Calculated elastic constant C13, density and Young's modulus of crystals of three elements

I calculated the elastic constant C13, density and Young's modulus of 15 crystals of three elements with PET-OMat-S in UPET 0.3.1 and list the results in the table below. Note on the mass column: these values follow from the formulas and were not computed.

| crystal | C13 (GPa) | density (g/cm³) | mean atomic mass (u) | Young's modulus (GPa) |
|---|---|---|---|---|
| Ti2TaW5 (I4/mmm) | 184.6 | 15.2 | 149 | 136 |
| BaNiIr2 (R3m) | 9.2 | 10.5 | 145 | 94 |
| LaCu3Pt2 (P6/mmm) | 86.5 | 11.6 | 120 | 125 |
| LaRhSn3 (I4mm) | 54.6 | 7.8 | 120 | 58 |
| NdMo6Te8 (R-3) | 32.9 | 7.6 | 116 | 79 |
| Cd4SnSe5 (I4/mmm) | 33.7 | 6.5 | 96 | 70 |
| In2TeN (R-3m) | 46.6 | 7.4 | 93 | 54 |
| FeCoPd2 (P4/mmm) | 117.2 | 10.0 | 82 | 199 |
| Ti3Ru2Mo (P4/mmm) | 125.9 | 8.1 | 74 | 195 |
| Al3CuPt (P3m1) | 65.2 | 7.2 | 68 | 163 |
| Al3CuIr (P3m1) | 66.7 | 7.2 | 67 | 185 |
| MnMoP2 (P-3m1) | 157.5 | 6.5 | 53 | 261 |
| Ti4TaN5 (P-6m2) | 111.0 | 7.3 | 44 | 434 |
| Al3Ga4N7 (R3m) | 70.6 | 4.8 | 33 | 282 |
| Na6SeS2 (I4/mmm) | 13.8 | 2.1 | 31 | 36 |

- Crystals with a higher Young's modulus tend to have a higher elastic constant C13 as well.
- An exception is found for Al3Ga4N7 and Ti2TaW5: the Young's modulus of Al3Ga4N7 is higher (282 GPa against 136 GPa), yet its elastic constant C13 is lower (70.6 GPa against 184.6 GPa).
- I find a mean elastic constant C13 of 140.5 GPa for the 3 crystals that contain titanium, and of 62.9 GPa for all others.